# Calculated c-axis thermal expansion coefficient at 300 K and effective hole mass for crystals of space group P3m1

This memo reports c-axis thermal expansion coefficient at 300 K and effective hole mass for 6 crystals of space group P3m1. All values come from PBEsol calculations in VASP.

| crystal | c-axis thermal expansion coefficient at 300 K (×10⁻⁶/K) | hole mass (mₑ) |
|---|---|---|
| AlIn3P4 | 3.76 | 0.219 |
| Zn2BeS3 | 5.50 | 0.429 |
| BaAlSiH | 20.76 | 2.814 |
| MgZnTe2 | 1.89 | 0.297 |
| ZnCdTeSe | 1.57 | 0.181 |
| Zn2TeS | 4.21 | 0.220 |

BaAlSiH tops the table in effective hole mass with 2.814 mₑ. ZnCdTeSe sits at the bottom with 0.181 mₑ. Crystals with a larger effective hole mass mostly have a larger c-axis thermal expansion coefficient at 300 K as well. MgZnTe2 and AlIn3P4 go the other way. MgZnTe2 has the larger effective hole mass, 0.297 mₑ against 0.219 mₑ, and still its c-axis thermal expansion coefficient at 300 K is smaller, 1.89 ×10⁻⁶/K against 3.76 ×10⁻⁶/K. Crystals that contain tellurium, 3 in all, average 0.233 mₑ in effective hole mass, against 1.154 mₑ for the remainder.